Crystals of space group P4/mmm compared by mean nearest-neighbour distance, formation energy, transverse speed of sound and elastic constant C33

The table below lists the mean nearest-neighbour distance, formation energy, transverse speed of sound and elastic constant C33 of 13 crystals of space group P4/mmm, as calculated with LDA in SIESTA 5.4.2.

| crystal | mean nearest-neighbour distance (Å) | formation energy (eV/atom) | transverse speed of sound (km/s) | C33 (GPa) |
|---|---|---|---|---|
| TaNbC2 | 2.21 | -0.7071 | 4.7 | 850 |
| NbIr | 2.77 | -0.5539 | 2.8 | 500 |
| TaNbSi2 | 2.53 | -0.1801 | 2.9 | 421 |
| YScN2 | 2.32 | -2.3938 | 5.3 | 408 |
| TaNbGe2 | 2.59 | -0.0369 | 2.5 | 402 |
| YSc2GaN4 | 2.12 | -1.9040 | 5.0 | 395 |
| FeNi | 2.42 | -0.0443 | 3.6 | 386 |
| Al2NiRu | 2.51 | -0.7295 | 4.0 | 356 |
| CuIr | 2.59 | 0.2996 | 2.2 | 269 |
| ScAlAs2 | 2.64 | -0.8129 | 3.2 | 176 |
| Ca2MgAsN | 2.40 | -1.3280 | 4.3 | 174 |
| CsZn4AsP2 | 2.56 | -0.2652 | 2.4 | 69 |
| BaSrH4 | 2.55 | -0.7126 | 2.5 | 69 |

A higher transverse speed of sound is, for the most part, accompanied by a smaller mean nearest-neighbour distance. One departure concerns ScAlAs2 and BaSrH4. With a transverse speed of sound of 3.2 km/s, ScAlAs2 exceeds BaSrH4 (2.5 km/s), while its mean nearest-neighbour distance, at 2.64 Å, is larger than that of BaSrH4, at 2.55 Å. Within this set, the highest transverse speed of sound belongs to YScN2 (5.3 km/s), while the lowest transverse speed of sound is found for CuIr (2.2 km/s). A regular decrease in the transverse speed of sound is seen when a single element is replaced by heavier members of its group: TaNbC2 4.7 km/s, TaNbSi2 2.9 km/s, TaNbGe2 2.5 km/s.